Here we have 14 films that contain arsenic. Their electron affinity and band gap were computed with LDA, using CP2K. Before these calculations, the crystal structures were relaxed with a different method, PBE.

| crystal | crystal structure | film | electron affinity (eV) | band gap (eV) |
|---|---|---|---|---|
| Al4GaAsP4(010) | Cm | 7.9 Å | 4.43 | 1.3 |
| Al2Ga2SbAs3(11-20) | R3m | 4.2 Å | 3.80 | 1.6 |
| GaInAsP(100) | Pmn2_1 | 8.3 Å | 4.13 | 1.1 |
| AlTlAsP(010) | Pm | 6.2 Å | 4.69 | 0.6 |
| Al2In3Sb3As2(100) | Imm2 | 8.9 Å | 4.16 | 0.6 |
| Ga5As4P(11-20) | R3m | 6.0 Å | 4.86 | 0.3 |
| Al3Ga2As2P3(100) | Imm2 | 5.9 Å | 5.15 | 0.4 |
| NaAlAsI(110) | Fmmm | 5.9 Å | 3.91 | 0.7 |
| In3AsP2(11-20) | P3m1 | 4.3 Å | 3.80 | 1.7 |
| GaAlAs2(100) | C2 | 8.1 Å | 4.14 | 1.1 |
| Al2Ga3As5(100) | Imm2 | 4.1 Å | 3.76 | 1.7 |
| GaInAs2(010) | Cm | 8.4 Å | 4.17 | 0.8 |
| Al3SbAsP(11-20) | P3m1 | 4.1 Å | 3.86 | 1.9 |
| Al2AsP(11-20) | P3m1 | 5.9 Å | 4.60 | 1.1 |

Of all entries, Al3Ga2As2P3(100) has the largest electron affinity, at 5.15 eV, and Al2Ga3As5(100) the smallest, at 3.76 eV. For most of these crystals, a larger band gap goes along with a smaller electron affinity. Look at Al4GaAsP4(010) and NaAlAsI(110) to see that the rule is not strict: Al4GaAsP4(010) has a larger band gap (1.3 eV against 0.7 eV), but a larger electron affinity (4.43 eV against 3.91 eV). Likewise, when we compare Al2AsP(11-20) with Al2In3Sb3As2(100), we see a larger band gap for Al2AsP(11-20) (1.1 eV vs. 0.6 eV) together with a larger electron affinity (4.60 eV vs. 4.16 eV). A mean electron affinity of 4.44 eV holds for the 8 crystals that contain phosphorus, while the rest average 3.99 eV.